The table lists the density and volume per atom of 8 crystals that contain platinum, calculated with SevenNet-0 in SevenNet 0.13.0. Unlike the other columns, the mean atomic mass follows directly from each formula.

\begin{tabular}{lrrr}
\hline
crystal & density (g/cm³) & mean atomic mass (u) & volume per atom (Å³) \\
\hline
Hf3Pt (P6\_3/mmc) & 15.132 & 182.6 & 20.0 \\
PdPtS2 (P-3m1) & 9.080 & 91.4 & 16.7 \\
Pd3PtSi2Ge2 (Pm) & 9.359 & 89.5 & 15.9 \\
CoPtRu2Si8 (R-3m) & 6.402 & 56.7 & 14.7 \\
Fe7NiPt8 (Cmmm) & 14.934 & 125.6 & 14.0 \\
FeCoPt2 (Pmmm) & 15.509 & 126.2 & 13.5 \\
NiCu3Pt2 (Cm) & 13.587 & 106.6 & 13.0 \\
Co3Cu2Pt (Cmmm) & 11.161 & 83.2 & 12.4 \\
\hline
\end{tabular}

Here the mean atomic mass shows no consistent relation to the volume per atom. Of the crystals, 3 contain cobalt. Their mean volume per atom is 13.5 Å³, compared with 15.9 Å³ for the remainder. Hf3Pt has the largest volume per atom, 20.0 Å³, while Co3Cu2Pt has the smallest, 12.4 Å³.